## Calculated work function and surface energy of films with (0001) faces

For each of 11 films with (0001) faces, the table gives work function and surface energy. Values are results of PBE calculations carried out with CP2K.

| crystal | crystal structure | film | work function (eV) | surface energy (J/m²) |
|---|---|---|---|---|
| NbMo2(0001) | CdI2 type | 8.4 Å | 4.1 | 3.14 |
| Zr3N2(0001) | R-3c | 5.2 Å | 4.5 | 2.35 |
| Zr(0001) | P6/mmm | 5.2 Å | 3.7 | 2.06 |
| Hf(0001) | hcp | 7.6 Å | 4.4 | 1.86 |
| Pd(0001) | hcp | 9.3 Å | 5.1 | 1.25 |
| Sc3Cd(0001) | P6_3/mmc | 13.0 Å | 3.6 | 1.18 |
| Zn3Cu(0001) | P6_3/mmc | 8.6 Å | 4.4 | 0.78 |
| WPb2(0001) | P6_222 | 7.6 Å | 4.3 | 0.56 |
| Te(0001) | P3_221 | 13.9 Å | 4.6 | 0.49 |
| Ti3Se4(0001) | P6_3/m | 3.6 Å | 4.7 | 0.41 |
| Zn(0001) | hcp | 12.3 Å | 4.0 | 0.32 |

The surface energy and the work function show no consistent trend with respect to each other here. Pd(0001) has the largest work function in this set (5.1 eV). The smallest value is that of Sc3Cd(0001) (3.6 eV).